Computed band gap and effective hole mass for crystals that contain tin

We calculated the band gap and effective hole mass of 13 crystals that contain tin with GLLB-SC, using GPAW 26.7.0, and collected the results in the table below. The geometries used here had been relaxed with r2SCAN first. Unlike the other columns, the mean atomic mass needs no calculation. The formula gives it. These calculations do not show whether all of these crystals can be made. Some of them exist only on paper.

| crystal | mean atomic mass (u) | band gap (eV) | hole mass (mₑ) |
|---|---|---|---|
| SnTe (P6_3/mmc) | 123.2 | 0.882 | 0.1 |
| In2Sn2O7 (Fd-3m) | 52.6 | 2.125 | 0.8 |
| GeSnS4 (I-4) | 53.3 | 3.841 | 0.7 |
| TiSnS4 (I-4) | 49.1 | 2.067 | 1.0 |
| ZnSnN2 (Pna2_1) | 53.0 | 0.900 | 0.3 |
| Zn2GeSnO6 (R3) | 41.8 | 3.834 | 2.7 |
| MgCdGeSnO6 (R3) | 42.4 | 3.556 | 2.2 |
| Ag3SnP7 (P2_1/m) | 59.9 | 0.979 | 0.6 |
| KYSn2O6 (Amm2) | 46.1 | 3.583 | 1.8 |
| ZrZn4SiGeSnN8 (P1) | 42.8 | 3.062 | 0.7 |
| Ti2SnPbO6 (P4mm) | 51.8 | 1.927 | 0.6 |
| Nb2SnO6 (P-3m1) | 44.5 | 1.877 | 1.6 |
| Si2Ge2Sn (Cm) | 64.0 | 0.546 | 0.1 |

The mean atomic mass of MgCdGeSnO6 (42.4 u) is close to that of ZrZn4SiGeSnN8 (42.8 u). Their effective hole mass, however, differs clearly, at 2.2 mₑ against 0.7 mₑ. Where the mean atomic mass is higher, the effective hole mass is usually smaller. TiSnS4 and ZrZn4SiGeSnN8 go against this. TiSnS4 has the higher mean atomic mass (49.1 u against 42.8 u), yet its effective hole mass is larger (1.0 mₑ against 0.7 mₑ). Crystals that contain oxygen (6 of them) average 1.6 mₑ in effective hole mass, against 0.5 mₑ for the remainder.